# Crystals of space group P4_322 compared by maximum atomic spin moments

We calculated the maximum atomic spin moments of 15 crystals of space group P4_322 with r2SCAN, using VASP, and collected the results in the table below. We took structures that had already been relaxed with PBE+U. The mean atomic mass column is derived from the formula alone and is not part of the computed results.

```
crystal   mean atomic mass (u)  max. spin moment of an atom (μB)
TaMnCuO4                    52                               4.5
ZrMn2O4                     38                               4.5
NaNbMnO4                    34                               4.5
MnHgSbO4                    63                               4.5
NaMnIrO4                    48                               4.2
NaNbFeO4                    34                               3.6
NaTaFeO4                    46                               3.6
NbCoAgO4                    46                               2.6
ZnCoSbO4                    44                               2.6
LiTaVO4                     43                               2.5
ZnCrHgO4                    55                               2.2
TaNiAgO4                    59                               1.7
VCd2O4                      49                               1.0
VZnCdO4                     42                               1.0
NaVCuO4                     29                               0.7
```

In this table there is no clear relation between the maximum atomic spin moment and the mean atomic mass.